# Sheets that contain cadmium: ionisation energy and minimum direct gap

Values for ionisation energy and minimum direct gap of 16 sheets that contain cadmium come from HSE06 calculations run in VASP. All structures had been relaxed with PBEsol before these runs.

```
crystal    ionisation energy (eV)  minimum direct gap (eV)
Sc2CdSe4                    5.822                     2.20
CdSnAs2S6                   6.156                     2.30
CdSe                        5.520                     2.58
CdGeBr6                     7.784                     2.72
CdSnP2S6                    6.041                     3.02
ZnCdI4                      6.783                     3.29
TiCdCl6                     8.721                     3.39
CdH2O2                      5.480                     3.79
CdHgCl4                     8.523                     4.13
CdGeCl6                     8.677                     4.13
ZnCdBr4                     7.859                     4.75
CdCl2                       8.897                     5.53
ZnCdCl4                     8.738                     5.72
CaCdCl4                     8.954                     5.73
MgCdCl4                     8.825                     5.87
ZnCdF4                     10.461                     6.31
```

The largest minimum direct gap belongs to ZnCdF4 (6.31 eV) and the smallest to Sc2CdSe4 (2.20 eV). Where the minimum direct gap is larger, the ionisation energy is mostly higher as well. One exception is CdH2O2. Its minimum direct gap is larger than that of CdSnAs2S6 (3.79 eV vs 2.30 eV), but its ionisation energy is lower (5.480 eV vs 6.156 eV). Split the table: the 7 crystals that contain chlorine average 4.93 eV in minimum direct gap, the others 3.44 eV.